Calculated values of the density and volume per atom are given below for 7 elemental crystals. They were obtained with BP86, using ABACUS.

| crystal | density (g/cm³) | volume per atom (Å³) |
|---|---|---|
| Ir (fcc) | 21.85 | 14.61 |
| Pd (fcc) | 11.53 | 15.33 |
| Ag (fcc) | 10.09 | 17.75 |
| W (bcc) | 18.86 | 16.19 |
| Nb (bcc) | 8.52 | 18.11 |
| Ti (bcc) | 4.63 | 17.16 |
| Ge (diamond) | 5.01 | 24.07 |

In general, a larger volume per atom is accompanied by a lower density, although the relation is not strict. The tendency does not hold for Nb and Ti. Here Nb has the larger volume per atom (18.11 Å³, against 17.16 Å³ for Ti), but its density, 8.52 g/cm³, is higher than the 4.63 g/cm³ found for Ti. The higher density of Nb, which has the larger volume per atom, is explained by the mean atomic mass alone. For Nb it amounts to 92.91 u, whereas for Ti it is 47.87 u. At one end of the range lies Ir, with a density of 21.85 g/cm³, and at the other end lies Ti, with a density of 4.63 g/cm³.